Defect formation energy and maximum shift of a host atom of point defects in crystals that contain silicon

This table lists 17 point defects in crystals that contain silicon with their defect formation energy and maximum shift of a host atom. All values were calculated with PET-MAD-S 1.6 in UPET.

\begin{tabular}{lrrrr}
\hline
crystal & crystal structure & defect & defect formation energy (eV) & max. shift of a host atom (Å) \\
\hline
SiSn & P3m1 & Sn vacancy (next to 4 Sn), cell of 23 atoms & 1.010 & 0.54 \\
SiGe3 & Imm2 & Ge vacancy (next to 4 Ge), cell of 31 atoms & 2.666 & 0.45 \\
Si9Ge & R3m & Si vacancy (site 5 of 9), cell of 29 atoms & 3.833 & 0.43 \\
ThPt2Si2 & Immm & N interstitial, −1.2\% biaxial strain in the (100) plane, cell of 26 atoms & 0.747 & 0.40 \\
Si5C3 & P3m1 & Si vacancy (site 3 of 5), cell of 31 atoms & -1.282 & 0.39 \\
Si3Sn & R-3m & Si vacancy (next to 1 Si and 3 Sn), cell of 31 atoms & 1.475 & 0.36 \\
SiC2 & P3m1 & Si-on-C antisite (site 3 of 4), −1.2\% biaxial strain in the (0001) plane, cell of 24 atoms & 6.591 & 0.33 \\
YNbSi4 & Amm2 & Nb interstitial, cell of 31 atoms & 0.769 & 0.29 \\
WMoSi2Ge2 & Cm & Si vacancy (next to 5 Ge, 3 Mo and 2 W), cell of 35 atoms & 1.339 & 0.22 \\
MoSiC2 & P-4m2 & F interstitial, +1\% biaxial strain in the (001) plane, cell of 33 atoms & -0.674 & 0.21 \\
W2Si3Ge & Cmmm & Si vacancy (next to 2 Ge, 3 Si and 5 W), cell of 23 atoms & 1.553 & 0.21 \\
Si2GeSn & P-4m2 & Si-on-Sn antisite, cell of 32 atoms & -0.309 & 0.18 \\
TaW2Si6 & Fmmm & Si-on-W antisite, cell of 27 atoms & 3.847 & 0.15 \\
Si4Ge5Sn & Imm2 & Sn-on-Ge antisite (site 2 of 5), cell of 30 atoms & 0.385 & 0.13 \\
Si9GeSn2 & P31m & Ge interstitial, cell of 37 atoms & 2.934 & 0.10 \\
TiSi & Pnma & H interstitial, cell of 33 atoms & 0.317 & 0.08 \\
SiGe4 & C2/m & Si-on-Ge antisite (site 3 of 4), cell of 30 atoms & 0.005 & 0.05 \\
\hline
\end{tabular}

Sorting the entries by defect formation energy does not put them in any recognisable order of maximum shift of a host atom. The largest maximum shift of a host atom in the table belongs to the Sn vacancy in SiSn, at 0.54 Å, and the smallest to the Si-on-Ge antisite in SiGe4, at 0.05 Å. Similar defect formation energy (3.833 eV for the Si vacancy in Si9Ge, 3.847 eV for the Si-on-W antisite in TaW2Si6) goes here with a clearly different maximum shift of a host atom (0.43 Å and 0.15 Å).